A table of substitution energy, change in volume per atom and distance to the site's neighbours for oxygen-doped crystals

For 11 oxygen-doped crystals, the table gives the substitution energy, change in volume per atom and distance to the site's neighbours. These are calculated values, obtained with SevenNet-0 in SevenNet.

| crystal | crystal structure | defect | substitution energy (eV) | change in volume (%) | mean distance to neighbours (Å) |
|---|---|---|---|---|---|
| CaF2 | fluorite | O-doped, cell of 48 atoms | 3.56 | 0.056 | 2.352 |
| ZrB2 | P6/mmm | O-doped, cell of 24 atoms | 0.38 | 2.448 | 2.018 |
| NbN | NiAs type | O-doped, cell of 36 atoms | -1.09 | 0.344 | 2.312 |
| ZrHf2TiN4 | I4/mmm | O-doped, cell of 32 atoms | -1.16 | 0.240 | 2.333 |
| InN | rock salt | O-doped, cell of 32 atoms | -1.78 | 0.856 | 2.416 |
| YSc2InN4 | I4/mmm | O-doped, cell of 32 atoms | -2.55 | -0.066 | 2.387 |
| Hf2SiC | Imm2 | O-doped, cell of 32 atoms | -2.99 | 1.945 | 2.151 |
| Sc4AlN5 | R-3m | O-doped, cell of 40 atoms | -3.07 | -0.072 | 2.264 |
| Ti4CN3 | Pm-3m | O-doped, cell of 32 atoms | -3.18 | -0.479 | 2.124 |
| La2PN | R-3m | O-doped, +1% biaxial strain in the (0001) plane, cell of 28 atoms | -3.18 | -0.125 | 2.786 |
| Sr2NCl | R-3m | O-doped, +1% biaxial strain in the (0001) plane, cell of 28 atoms | -3.77 | -0.320 | 2.662 |

If you sort the crystals by change in volume per atom, the substitution energy mostly increases along with it, though a few crystals break the pattern. The trend does not hold for O-doped Hf2SiC and O-doped CaF2. With 1.945 % against 0.056 %, O-doped Hf2SiC has the larger change in volume per atom, and still its substitution energy, at -2.99 eV, is lower than that of O-doped CaF2, at 3.56 eV. The change in volume per atom spans from -0.479 % for O-doped Ti4CN3 to 2.448 % for O-doped ZrB2. Crystals that contain nitrogen, 8 in this table, average 0.047 % in change in volume per atom, while the others average 1.483 %. For the defect energies, the defects are neutral and atoms are exchanged with the pure elements.